**Crystals that contain indium: computed density, maximum zone-centre phonon frequency without LO shift and minimum optical phonon frequency**

For 16 crystals that contain indium, the density, maximum zone-centre phonon frequency without LO shift and minimum optical phonon frequency were calculated with LDA using GPAW, and the results are collected in the following table.

| crystal | structure | density (g/cm³) | max. phonon at Γ, no LO shift (cm⁻¹) | min. optical phonon at Γ (cm⁻¹) |
|---|---|---|---|---|
| InAu | P6/mmm | 11.9 | 172.18 | −30.6 |
| HfInAg2 | Heusler | 11.8 | 142.88 | 115.0 |
| Ti2InAg | P4mm | 7.8 | 271.23 | 123.5 |
| InN | wurtzite | 7.2 | 581.59 | 85.4 |
| MgIn3 | Cu3Au type | 6.8 | 169.78 | 63.2 |
| Ga2In2Te3Se | Fmm2 | 6.5 | 250.24 | −51.5 |
| GaInSb2 | P3m1 | 5.9 | 213.45 | 32.3 |
| GaInSe2 | P6_3mc | 5.5 | 276.34 | 18.6 |
| In3SbP2 | P3m1 | 5.4 | 321.93 | 33.9 |
| AlIn2SbAs2 | Imm2 | 5.3 | 334.40 | 45.8 |
| InBPN | P3m1 | 5.3 | 946.13 | 131.0 |
| ZnIn2Se2S2 | Cmm2 | 5.1 | 320.87 | 59.7 |
| NaInF4 | R-3m | 4.9 | 485.10 | 120.8 |
| Al2InBAs4 | Pm | 4.8 | 575.52 | 58.8 |
| GaInP2 | P3m1 | 4.6 | 365.33 | 60.0 |
| AlInAsP | R3m | 4.4 | 387.25 | 67.4 |

A tendency can be seen for the maximum zone-centre phonon frequency without LO shift to be lower in crystals whose density is higher. Compared with ZnIn2Se2S2, InN has the higher density (7.2 g/cm³ against 5.1 g/cm³). Even so, its maximum zone-centre phonon frequency without LO shift is higher: 581.59 cm⁻¹ against 320.87 cm⁻¹. The 4 crystals that contain phosphorus have a mean density of 4.9 g/cm³, the others one of 7.0 g/cm³. Imaginary phonon frequencies appear in the table with a negative sign. Their presence indicates that the structure, as given, is not a stable form.